### Change in volume per atom and distance to the site's neighbours of point defects in crystals that contain oxygen, calculated values

Calculated change in volume per atom and distance to the site's neighbours of 13 point defects in crystals that contain oxygen are collected in the table. All values were obtained with PBEsol in VASP 6.6.1.

```
crystal    crystal structure                      defect  change in volume (%)  mean distance to neighbours (Å)
RuO2                P4_2/mnm   N-doped, cell of 24 atoms                  0.34                            1.886
Si2GeSnO8                 Pm                    12.5% Al                  0.97                            1.910
VO2                 P4_2/mnm                     12.5% W                  2.96                            1.928
TiRuO4                  Cmmm                       25% N                  3.77                            2.006
ZnCdO2                   R3m                    14.3% Sn                  0.43                            2.074
ZrO2                P4_2/nmc  Sc-doped, cell of 24 atoms                 −0.12                            2.087
AlGaIn2O6                 R3                      25% Zn                 −1.97                            2.113
LiTi2O4               spinel                     12.5% B                  3.72                            2.146
ScAlO3                   R32  In-doped, cell of 40 atoms                  0.64                            2.167
CdSnO3                   R32                     16.7% N                  1.11                            2.172
MgMoO4                  P2/c  Ag-doped, cell of 24 atoms                  2.84                            2.198
LiH2BrO                 Cmcm                      25% Te                  4.35                            2.431
YBi2ClO4              P4/mmm   S-doped, cell of 32 atoms                 −0.94                            3.520
```

The largest distance to the site's neighbours in the set belongs to S-doped YBi2ClO4, at 3.520 Å, while N-doped RuO2 has the smallest distance to the site's neighbours, at 1.886 Å. In this table, the change in volume per atom and the distance to the site's neighbours vary largely independently of each other.